## Computed volume per atom, formation energy and lattice parameter b of crystals of space group Pm that contain antimony

The values of volume per atom, formation energy and lattice parameter b in the table come from PBEsol calculations in SIESTA on 11 crystals of space group Pm that contain antimony.

```
crystal      volume per atom (Å³)  formation energy (eV/atom)  b (Å)
CdFeSb2S2                    20.4                      -0.189   3.69
CdCoSb2S2                    20.6                      -0.245   3.75
Zr4GeSb7                     23.1                      -0.632   3.96
InNiCuSb                     17.0                       0.007   4.00
AlGa3SbAs3                   24.5                      -0.282   4.11
Ga2In2SbAs3                  27.3                      -0.192   4.25
GaIn5SbAs4P                  28.3                      -0.175   4.30
Si5GeSb8                     32.3                       0.391   4.34
Ga2In2Sb3As                  30.5                      -0.123   4.42
GaIn2Sb3                     33.1                      -0.077   4.54
AlIn2Sb3                     33.1                      -0.080   4.55
```

The lattice parameter b ranges from 3.69 Å for CdFeSb2S2 to 4.55 Å for AlIn2Sb3. Crystals with a larger volume per atom mostly have a larger lattice parameter b as well. CdCoSb2S2 and InNiCuSb run against this tendency: CdCoSb2S2 has the larger volume per atom of the two (20.6 Å³ against 17.0 Å³), yet its lattice parameter b, 3.75 Å, is smaller than that of InNiCuSb, 4.00 Å.